We calculated the effective hole mass and volume per atom of 11 crystals of space group R-3m with PBE in VASP. The results are collected in the table below. The mean atomic mass follows from the chemical formula alone, so it is not a calculated result.

| crystal | hole mass (mₑ) | volume per atom (Å³) | mean atomic mass (u) |
|---|---|---|---|
| Cs4TaBiCl12 | 3.31 | 37.005 | 74.83 |
| Na3CuI4 | 1.50 | 31.450 | 80.01 |
| Na5AuSb2 | 0.38 | 27.996 | 69.43 |
| CaSnSe2 | 0.26 | 27.667 | 79.18 |
| Mg7Te6Se | 0.36 | 25.784 | 72.48 |
| HgPb3S4 | 0.61 | 25.625 | 118.80 |
| CsCrS2 | 1.45 | 23.309 | 62.26 |
| ScAuO2 | 0.41 | 14.181 | 68.48 |
| Zr3Si3N8 | 0.64 | 11.085 | 33.57 |
| ZrHfO4 | 0.72 | 11.024 | 55.62 |
| HfTiO4 | 0.65 | 10.168 | 48.39 |

- For these crystals, the mean atomic mass and the effective hole mass are not related in any obvious way.
- Na3CuI4 and CaSnSe2 have nearly the same mean atomic mass (80.01 u and 79.18 u), but clearly different effective hole masses (1.50 mₑ and 0.26 mₑ).
- Of all crystals in the table, Cs4TaBiCl12 has the largest effective hole mass and CaSnSe2 the smallest.